### Band gap, density of states near the Fermi level, elastic constant C44 and mean nearest-neighbour distance for a set of crystals of three elements

In GPAW, we ran LDA calculations on 11 crystals of three elements. The table holds the resulting band gap, density of states near the Fermi level, elastic constant C44 and mean nearest-neighbour distance.

| crystal | structure | band gap (eV) | DOS within 0.2 eV of the Fermi level (states/eV per atom) | C44 (GPa) | mean nearest-neighbour distance (Å) |
|---|---|---|---|---|---|
| MgZnSn | half-Heusler | 0.0 | 0.23 | 31 | 2.715 |
| TiTaC2 | P4/mmm | 0.0 | 0.29 | 204 | 2.168 |
| Li2InAg | F-43m | 0.0 | 0.31 | 45 | 2.764 |
| TiGaCu2 | Heusler | 0.0 | 0.40 | 107 | 2.547 |
| TiInCu2 | Heusler | 0.0 | 0.46 | 98 | 2.637 |
| ScPt2Sn | Heusler | 0.0 | 0.51 | 60 | 2.803 |
| YZnPb | half-Heusler | 0.0 | 0.59 | 14 | 2.835 |
| ScNi2Sn | Heusler | 0.0 | 0.62 | 85 | 2.641 |
| TiAlNi2 | Heusler | 0.0 | 0.83 | 108 | 2.498 |
| TiTaMo2 | Heusler | 0.0 | 1.10 | 38 | 2.716 |
| TiTaCu2 | Heusler | 0.0 | 1.14 | 65 | 2.622 |

- Of all crystals in the table, TiTaC2 has the highest elastic constant C44 (204 GPa), and YZnPb has the lowest elastic constant C44 (14 GPa).
- As a tendency, a crystal with a larger mean nearest-neighbour distance has a lower elastic constant C44.
- Not every pair fits. Take ScPt2Sn (mean nearest-neighbour distance 2.803 Å, elastic constant C44 60 GPa) and MgZnSn (mean nearest-neighbour distance 2.715 Å, elastic constant C44 31 GPa): ScPt2Sn has the larger mean nearest-neighbour distance, yet its elastic constant C44 is higher.